The entries in the table are the effective electron mass and minimum direct gap of 6 crystals of two elements, computed with r2SCAN in Quantum ESPRESSO. These calculations start from structures relaxed with PBEsol, not with the method used for the properties themselves. The mean atomic mass in the table is not a result of the calculations but follows directly from the chemical formula.

| crystal | electron mass (mₑ) | mean atomic mass (u) | minimum direct gap (eV) |
|---|---|---|---|
| KO (P-62m) | 0.805 | 28 | 2.69 |
| BaO2 (I4/mmm) | 0.553 | 56 | 2.67 |
| RbI (rock salt) | 0.343 | 106 | 4.49 |
| La2O3 (P-3m1) | 0.941 | 65 | 4.39 |
| CaO2 (I4/mmm) | 1.379 | 24 | 3.63 |
| SrO2 (I4/mmm) | 0.590 | 40 | 3.50 |

The mean atomic mass and the effective electron mass run roughly against each other: a higher mean atomic mass usually comes with a smaller effective electron mass. La2O3 and SrO2 show that the rule can fail. The mean atomic mass is higher for La2O3 (65 u) than for SrO2 (40 u), whereas the effective electron mass is larger for La2O3 (0.941 mₑ) than for SrO2 (0.590 mₑ). Of the crystals listed, CaO2 has the largest effective electron mass, 1.379 mₑ, and RbI the smallest, 0.343 mₑ.